### Computed surface energy and mean nearest-neighbour distance of films that contain antimony

We run SevenNet 0.13.0 with SevenNet-0 on 18 films that contain antimony and report their calculated surface energy and mean nearest-neighbour distance in the table.

| crystal | crystal structure | film | surface energy (J/m²) | mean nearest-neighbour distance (Å) |
|---|---|---|---|---|
| La4BiSb(100) | I4mm | 4.7 Å | 0.472 | 3.24 |
| LaSbTe(101) | P4/nmm | 7.9 Å | 0.476 | 3.08 |
| CaMg2Sb2(10-11) | P-3m1 | 7.1 Å | 0.537 | 2.86 |
| SrAg4Sb2(10-10) | R-3m | 4.1 Å | 0.647 | 2.84 |
| CaZn2Sb2(10-11) | P-3m1 | 10.4 Å | 0.275 | 2.77 |
| Sb4Te3Se3(110) | C2/m | 14.0 Å | 0.101 | 2.77 |
| PdSb2(001) | Pa-3 | 9.8 Å | 0.271 | 2.69 |
| PdSb(11-20) | NiAs type | 8.2 Å | 0.575 | 2.69 |
| Al2Ga2InSb5(11-20) | R3m | 4.5 Å | 0.306 | 2.66 |
| ScPdSb(110) | half-Heusler | 4.4 Å | 0.989 | 2.65 |
| CrSb(11-20) | NiAs type | 6.0 Å | 0.963 | 2.64 |
| Ga2InSb2As(11-20) | P3m1 | 4.3 Å | 0.308 | 2.58 |
| Al4Sb3As(010) | Cm | 10.7 Å | 0.456 | 2.56 |
| ZnInNiSb(11-20) | P3m1 | 4.2 Å | 0.594 | 2.51 |
| AlGaSbAs(11-20) | R3m | 6.3 Å | 0.434 | 2.50 |
| Al2SbAs(11-20) | R3m | 10.5 Å | 0.461 | 2.50 |
| Al3Ga3Sb2As4(010) | Cm | 12.5 Å | 0.592 | 2.49 |
| GaNi2Sb(100) | Pmn2_1 | 3.6 Å | 0.847 | 2.39 |

At 0.989 J/m², the surface energy of ScPdSb(110) exceeds that of every other crystal here, and at 0.101 J/m², the surface energy of Sb4Te3Se3(110) falls below all the rest. Across the table, the mean nearest-neighbour distance gives no clear guide to the surface energy. A mean nearest-neighbour distance of 2.66 Å for Al2Ga2InSb5(11-20) and 2.64 Å for CrSb(11-20) puts the two close together, but the surface energy sets them apart: 0.306 J/m² against 0.963 J/m².